Listed are 17 crystals that contain yttrium with their volumes per atom, as calculated in the unnamed code with LDA. The mean atomic mass came from the formula, not from the calculations.

| crystal | mean atomic mass (u) | volume per atom (Å³) |
|---|---|---|
| YAu (Cmcm) | 143 | 22.4 |
| YAgSb2 (P4/nmm) | 110 | 22.8 |
| YSb (rock salt) | 105 | 27.9 |
| YRh2 (cubic Laves) | 98 | 16.8 |
| Y2Rh3Ge (R-3m) | 93 | 16.8 |
| YSe (rock salt) | 84 | 22.5 |
| YPd2P2 (I4/mmm) | 73 | 15.7 |
| YCo2Ge2 (I4/mmm) | 70 | 14.8 |
| YRh2Si2 (I4/mmm) | 70 | 15.6 |
| YRu2Si2 (I4/mmm) | 69 | 15.9 |
| Cs2YTlF6 (Fm-3m) | 67 | 20.7 |
| YNi4Si (Cmmm) | 59 | 12.7 |
| YSi (Cmcm) | 58 | 20.6 |
| YN (rock salt) | 51 | 14.0 |
| YNi2B2C (I4/mmm) | 40 | 10.3 |
| YAl7N8 (Cm) | 24 | 11.0 |
| YB6 (Pm-3m) | 22 | 9.4 |

In volume per atom, the table spanned 9.4 Å³ (YB6) to 27.9 Å³ (YSb). In most pairs of crystals, the one with the higher mean atomic mass also had the larger volume per atom. Against this tendency, YCo2Ge2 had a higher mean atomic mass than YSi (70 u and 58 u) but a smaller volume per atom (14.8 Å³ and 20.6 Å³). With a mean atomic mass of 59 u, YNi4Si was close to YSi at 58 u. In volume per atom, however, the two stood apart, at 12.7 Å³ and 20.6 Å³.